Single layers: ionisation energy and minimum direct gap

The table lists the ionisation energy and minimum direct gap of 13 single layers, calculated with PBE in SIESTA 5.4.2. The calculations used crystal structures that had been relaxed beforehand with PBE+D3(BJ).

| crystal | ionisation energy (eV) | minimum direct gap (eV) |
|---|---|---|
| ZrHfSe4 | 5.59 | 0.465 |
| PtSnS4 | 6.12 | 1.740 |
| NaLiNb2Br12 | 6.41 | 1.419 |
| HfSe2 | 5.51 | 1.464 |
| HfIN | 4.76 | 2.176 |
| Bi2Te3 | 5.31 | 1.368 |
| GaTe | 5.15 | 2.040 |
| PtS2 | 6.46 | 1.953 |
| HfSn2S6 | 6.79 | 1.139 |
| Re2WMo2S10 | 4.61 | 0.556 |
| WMoS4 | 5.90 | 1.821 |
| MnS2 | 5.74 | 0.785 |
| MgIn2Se4 | 5.23 | 0.879 |

The highest ionisation energy belongs to HfSn2S6, at 6.79 eV, while Re2WMo2S10 has the lowest, at 4.61 eV. No clear connection between the ionisation energy and the minimum direct gap can be seen in this table. A similar ionisation energy does not mean a similar minimum direct gap here: GaTe and MgIn2Se4 have 5.15 eV and 5.23 eV, but 2.040 eV and 0.879 eV.